### Maximum shift of a host atom and outward shift of the neighbours for a set of ruthenium vacancies

The table below lists the maximum shift of a host atom and outward shift of the neighbours of 9 ruthenium vacancies, calculated with SevenNet-0 in SevenNet 0.13.0.

\begin{tabular}{lrrrr}
\hline
crystal & crystal structure & defect & max. shift of a host atom (Å) & mean outward shift of neighbours (Å) \\
\hline
TiAlRu2 & Heusler & Ru vacancy, cell of 31 atoms & 0.021 & -0.018 \\
RuGe & CsCl type & Ru vacancy, cell of 31 atoms & 0.017 & 0.006 \\
Al4CuRu & R-3m & Ru vacancy, cell of 23 atoms & 0.029 & -0.002 \\
TaNbRu6 & P4/mmm & Ru vacancy (next to 4 Nb and 8 Ru), cell of 31 atoms & 0.139 & -0.057 \\
Al8CoCuRu2 & P4/mmm & Ru vacancy (next to 8 Al and 2 Co), cell of 23 atoms & 0.074 & -0.063 \\
Ru & fcc & Ru vacancy, cell of 26 atoms & 0.075 & -0.075 \\
Al2Ru & P4/mmm & Ru vacancy, cell of 23 atoms & 0.118 & -0.036 \\
MnBe4Ru & P6\_3mc & Ru vacancy, cell of 35 atoms & 0.054 & -0.014 \\
RhRu & R-3m & Ru vacancy, cell of 31 atoms & 0.073 & -0.052 \\
\hline
\end{tabular}

The largest maximum shift of a host atom in the table belongs to the Ru vacancy in TaNbRu6, at 0.139 Å, while the smallest is that of the Ru vacancy in RuGe, at 0.017 Å. Crystals with a larger maximum shift of a host atom tend to have a smaller outward shift of the neighbours, although the relation is not strict. The tendency does not hold for the Ru vacancy in TaNbRu6 and the Ru vacancy in Ru. The maximum shift of a host atom is 0.139 Å for the Ru vacancy in TaNbRu6 and 0.075 Å for the Ru vacancy in Ru, but the outward shift of the neighbours of the Ru vacancy in TaNbRu6, -0.057 Å, is larger than the -0.075 Å of the Ru vacancy in Ru. Another case of this kind concerns the Ru vacancy in Al2Ru and the Ru vacancy in Al8CoCuRu2. Of the two, the Ru vacancy in Al2Ru has the larger maximum shift of a host atom, 0.118 Å as opposed to 0.074 Å, whereas its outward shift of the neighbours is larger: -0.036 Å against -0.063 Å for the Ru vacancy in Al8CoCuRu2.